**Notes on minimum optical phonon frequency, mean nearest-neighbour distance, density and maximum zone-centre phonon frequency without LO shift of crystals that contain molybdenum**

For 9 crystals that contain molybdenum I calculated the minimum optical phonon frequency, mean nearest-neighbour distance, density and maximum zone-centre phonon frequency without LO shift with MACE-MPA-0, using MACE. The results are in the table.

\begin{tabular}{lrrrrr}
\hline
crystal & structure & min. optical phonon at Γ (cm⁻¹) & mean nearest-neighbour distance (Å) & density (g/cm³) & max. phonon at Γ, no LO shift (cm⁻¹) \\
\hline
TiMoB4 & Pmmm & 206 & 1.9607 & 5.98 & 837.07 \\
VMoN2 & Pmm2 & 170 & 2.1180 & 7.74 & 499.54 \\
Sr2RuMoO6 & I4/m & -42 & 2.1370 & 6.03 & 507.96 \\
RuMo3N4 & P-6m2 & 39 & 2.1466 & 9.35 & 587.52 \\
ZrMo2N3 & P-3m1 & -62 & 2.1858 & 8.22 & 518.28 \\
NbW2MoC4 & Pmm2 & 138 & 2.1968 & 11.81 & 621.74 \\
WMo2Si5Ge & Cm & 144 & 2.5986 & 7.86 & 383.22 \\
MoSb & WC type & 208 & 2.7141 & 9.26 & 213.51 \\
HfMo & Cmmm & 114 & 2.8072 & 12.41 & 150.46 \\
\hline
\end{tabular}

HfMo has the highest density in the table, 12.41 g/cm³, and TiMoB4 has the lowest density, 5.98 g/cm³. As a rule in this table, a higher density goes together with a larger mean nearest-neighbour distance. I note RuMo3N4 against WMo2Si5Ge as an exception: the density is 9.35 g/cm³ vs. 7.86 g/cm³, so the density of RuMo3N4 is higher, while its mean nearest-neighbour distance, 2.1466 Å, is smaller than the 2.5986 Å I get for WMo2Si5Ge.

Reading the phonon table: any frequency given with a minus sign is really an imaginary one. A structure with such a mode is not stable in this form.